Using PBE in Quantum ESPRESSO, I worked out the maximum gap near the Fermi level and change in volume per atom for 17 point defects in crystals that contain oxygen, and these calculated values make up the table below.

| crystal | crystal structure | defect | max. gap near the Fermi level (eV) | change in volume (%) |
|---|---|---|---|---|
| WMoO6 | P4/mmm | Nb-doped, cell of 32 atoms | 0.22 | 1.2 |
| MgZn3O4 | P-43m | 16.7% Cu | 0.37 | -0.4 |
| MgZnO2 | R3m | Ni-doped, cell of 28 atoms | 0.63 | -0.2 |
| Ba2ZrPbO6 | P4/mmm | N-doped, cell of 40 atoms | 0.67 | 0.5 |
| Li2NbMn3O8 | C2/m | Ge-doped, cell of 28 atoms | 0.81 | 0.6 |
| HfGeO4 | Cmmm | Sb-doped, cell of 24 atoms | 0.93 | 4.1 |
| Ti2GaCuO6 | R3 | Hg-doped, cell of 40 atoms | 1.11 | 3.5 |
| HfTiO4 | Cm | 12.5% N | 1.62 | 1.9 |
| SnSiO4 | P2 | 8.33% N | 1.70 | 0.6 |
| YAlO3 | P3m1 | 8.33% N | 1.74 | 1.4 |
| Na2CaOF2 | P4/mmm | Cd-doped, cell of 24 atoms | 1.77 | 1.3 |
| LaCuSO | Cmme | 25% Mg, +0.5% biaxial strain in the (110) plane | 1.91 | 2.6 |
| Ba2LaTaO6 | R-3 | 16.7% N | 2.08 | 1.8 |
| KLaTi2O6 | Amm2 | Hf-doped, cell of 30 atoms | 2.40 | 2.8 |
| ZrO2 | Ccce | 6.25% N, −3.6% biaxial strain in the (110) plane | 2.46 | 0.6 |
| Hf3TiO8 | P-43m | Si-doped, cell of 48 atoms | 3.38 | -0.6 |
| HfO2 | P4_2/nmc | 25% Sc | 3.77 | -2.8 |

Looking at the maximum gap near the Fermi level, the two ends of the range are HfO2 with 25% Sc at 3.77 eV and Nb-doped WMoO6 at 0.22 eV. In this table there is no clear relationship between the maximum gap near the Fermi level and the change in volume per atom. Averaged over the 4 crystals that contain hafnium, the maximum gap near the Fermi level is 2.42 eV, compared with 1.37 eV for the rest.